The table below lists the electron affinity, ionisation energy and minimum direct gap of 13 films that contain indium. All values were calculated with LDA in CP2K. Structural relaxation preceded these calculations and was performed with PBEsol.

| crystal | crystal structure | film | electron affinity (eV) | ionisation energy (eV) | minimum direct gap (eV) |
|---|---|---|---|---|---|
| Sc2InN3(001) | Immm | 19.2 Å | 3.7 | 4.093 | 0.4 |
| ScInN2(001) | I4_1/amd | 9.1 Å | 4.0 | 4.188 | 0.8 |
| Sc2GaInN4(110) | P4/mmm | 4.5 Å | 4.2 | 4.344 | 0.3 |
| Ga4InSb2As3(010) | Cm | 8.4 Å | 4.1 | 4.863 | 1.0 |
| AlInSbAs(11-20) | R3m | 3.9 Å | 4.1 | 5.040 | 1.2 |
| Ga4InAs5(11-20) | R3m | 6.1 Å | 4.8 | 5.061 | 0.5 |
| InCuO2(11-20) | P6_3/mmc | 6.6 Å | 4.8 | 5.100 | 0.3 |
| AlIn2As3(100) | Imm2 | 6.3 Å | 4.8 | 5.154 | 0.8 |
| Al3In2Sb5(11-20) | R3m | 4.5 Å | 3.9 | 5.194 | 1.4 |
| Ga4InAs2P3(010) | Cm | 5.9 Å | 5.0 | 5.286 | 0.7 |
| AlInAsP(11-20) | R3m | 4.1 Å | 3.9 | 5.685 | 2.0 |
| ScInO3(100) | C2/m | 17.2 Å | 4.5 | 6.523 | 2.1 |
| In2S3(0001) | R-3c | 8.8 Å | 5.3 | 6.958 | 1.7 |

The table shows a tendency for the minimum direct gap to increase along with the ionisation energy, such that crystals with a higher ionisation energy mostly have a larger minimum direct gap. A counterexample is provided by InCuO2(11-20) and ScInN2(001). With an ionisation energy of 5.100 eV, InCuO2(11-20) exceeds the 4.188 eV of ScInN2(001) in this respect, yet its minimum direct gap is smaller: 0.3 eV, as opposed to 0.8 eV for ScInN2(001). Another exception concerns Ga4InAs2P3(010), whose ionisation energy of 5.286 eV is higher than the 5.040 eV of AlInSbAs(11-20), while its minimum direct gap of 0.7 eV is nonetheless smaller than the 1.2 eV of AlInSbAs(11-20).